For 7 crystals of space group C2/m that contain selenium, the minimum direct gaps were calculated with LAK using VASP 6.6.1 and are given below. Prior relaxation of the structures used PBE+D3(BJ). The column of mean atomic mass is derived from the formula alone.

<table>
<tr><th>crystal</th><th>minimum direct gap (eV)</th><th>mean atomic mass (u)</th></tr>
<tr><td>Sb4TeSeO4</td><td>0.3</td><td>75.8</td></tr>
<tr><td>Sb2Se3</td><td>0.6</td><td>96.1</td></tr>
<tr><td>SbSeS</td><td>1.4</td><td>77.6</td></tr>
<tr><td>In2SeS</td><td>1.4</td><td>85.2</td></tr>
<tr><td>SnSeS</td><td>1.5</td><td>76.6</td></tr>
<tr><td>InSe</td><td>1.7</td><td>96.9</td></tr>
<tr><td>Y4TeSeO4</td><td>2.1</td><td>62.6</td></tr>
</table>

Across these crystals, the mean atomic mass does not follow the minimum direct gap in any evident way. The minimum direct gap spans from 0.3 eV for Sb4TeSeO4 to 2.1 eV for Y4TeSeO4.